## Computed volume per atom and c-axis lattice thermal conductivity at 300 K across crystals of space group P3m1

For this exercise we computed the volume per atom and c-axis lattice thermal conductivity at 300 K of 11 crystals of space group P3m1 with r2SCAN, using the unnamed plane-wave code, and collected the results in the following table. Only the mean atomic mass stands apart here, as it is obtained from the formula and not from the calculations.

```
crystal      volume per atom (Å³)  c-axis lattice thermal conductivity at 300 K (W/(m K))  mean atomic mass (u)
Ga5InSb6                    29.86                                                   10.48                 99.50
In6SbAs4P                   29.12                                                   10.21                 95.11
Cd3HgSe4                    29.04                                                    1.38                106.71
Cd3HgS4                     25.56                                                    1.81                 83.26
Al2Ga4Sb3P3                 24.63                                                   10.71                 65.92
Ga5InAs6                    23.68                                                   14.24                 76.08
Al5GaAs6                    22.86                                                   36.86                 54.51
Al3GaIn2P6                  22.16                                                   16.59                 47.18
Zn3Se2S                     21.68                                                   10.87                 64.36
AlGaInN3                    12.40                                                   50.04                 42.26
Al2GaInN4                   11.88                                                   47.80                 36.82
```

The c-axis lattice thermal conductivity at 300 K ranges from 1.38 W/(m K) for Cd3HgSe4 up to 50.04 W/(m K) for AlGaInN3. There is a general tendency in the table for the c-axis lattice thermal conductivity at 300 K to decrease as the mean atomic mass increases. Not every pair follows the trend. Compare Ga5InSb6 and Cd3HgS4: the mean atomic mass is 99.50 u for Ga5InSb6 and 83.26 u for Cd3HgS4, while the c-axis lattice thermal conductivity at 300 K is 10.48 W/(m K) and 1.81 W/(m K), so here the c-axis lattice thermal conductivity at 300 K is higher for the crystal whose mean atomic mass is higher. Grouping the crystals gives the following means for the c-axis lattice thermal conductivity at 300 K: 32.40 W/(m K) for the 5 that contain aluminium, and 8.17 W/(m K) for the remainder.